For 7 crystals of space group P3m1, the elastic constant C12, shear modulus and density were calculated with PBE in Quantum ESPRESSO. The values are collected in the following table.

| crystal | C12 (GPa) | shear modulus (GPa) | density (g/cm³) |
|---|---|---|---|
| AlGa2AsP2 | 43 | 46.4 | 3.9 |
| AlGa2N3 | 108 | 107.6 | 5.1 |
| CaZnCdS3 | 39 | 7.8 | 3.4 |
| ZnCdHgS3 | 40 | 19.9 | 5.4 |
| GaIn2As3 | 33 | 27.4 | 5.2 |
| BeCdSeS | 41 | 22.9 | 4.5 |
| AlGaInSb3 | 28 | 24.3 | 5.0 |

The highest density in the table belongs to ZnCdHgS3 (5.4 g/cm³), the lowest to CaZnCdS3 (3.4 g/cm³). The shear modulus and the density show no clear relation in this table.

PBE tends to give slightly larger volumes than measured, so the resulting densities are slightly too low.